The table lists the band gap and ionisation energy of 10 films with (11-20) faces that contain sulfur, calculated with HSE06@PBE in GPAW 26.7.0. Before these calculations, the structures were relaxed with PBEsol.

| crystal | crystal structure | film | band gap (eV) | ionisation energy (eV) |
|---|---|---|---|---|
| BaCaS2(11-20) | R-3m | 6.3 Å | 2.5 | 4.351 |
| Rb2K3Bi5S10(11-20) | – | 10 Å, Rb at the surface | 1.9 | 4.574 |
| ZnCd2Te2S(11-20) | P3m1 | 8.6 Å | 2.3 | 5.880 |
| ZnHgS2(11-20) | R3m | 7.9 Å | 2.4 | 6.555 |
| Cd2SeS(11-20) | P3m1 | 8.4 Å | 2.6 | 6.576 |
| CdS(11-20) | wurtzite | 10.3 Å | 2.7 | 6.718 |
| CdZnS2(11-20) | P3m1 | 5.9 Å | 3.3 | 6.841 |
| Zn3HgS4(11-20) | P3m1 | 3.9 Å | 3.6 | 6.935 |
| ZnS(11-20) | P6_3mc | 9.5 Å | 3.8 | 6.944 |
| MgZn3Se2S2(11-20) | P3m1 | 3.9 Å | 4.1 | 7.016 |

The band gap ranges from 1.9 eV for Rb2K3Bi5S10(11-20) to 4.1 eV for MgZn3Se2S2(11-20). Crystals with a higher ionisation energy mostly have a larger band gap as well. ZnCd2Te2S(11-20) and BaCaS2(11-20) run against this tendency. ZnCd2Te2S(11-20) has the higher ionisation energy, 5.880 eV against 4.351 eV, but its band gap, 2.3 eV, is smaller than the 2.5 eV of BaCaS2(11-20).